## Calculated band gap and ionisation energy for sheets that contain tin

For 9 sheets that contain tin we computed the band gap and ionisation energy with LDA in SIESTA, and the results are collected in the table. Before these calculations, the structures had already been relaxed with rev-vdW-DF2.

```
crystal             form  band gap (eV)  ionisation energy (eV)
ZrSnF6          2 layers          4.017                     6.6
BaSnF4          2 layers          3.472                     5.7
HfSnO3      single layer          3.407                     5.5
GeSnPI      single layer          1.035                     5.5
SnSe            2 layers          0.814                     4.6
SnBiSbTe4   single layer          0.737                     5.2
SnSb2Te4    single layer          0.696                     5.1
SnO             4 layers          0.421                     4.3
GeSnSb4Te8      2 layers          0.375                     4.9
```

Among these crystals, SnO has the lowest ionisation energy, 4.3 eV, while ZrSnF6 has the highest ionisation energy, 6.6 eV. The band gap and the ionisation energy broadly move together here. Where the band gap is larger, the ionisation energy is mostly higher too. Compare SnSe with SnSb2Te4. Although SnSe has a larger band gap (0.814 eV versus 0.696 eV), its ionisation energy is lower (4.6 eV versus 5.1 eV).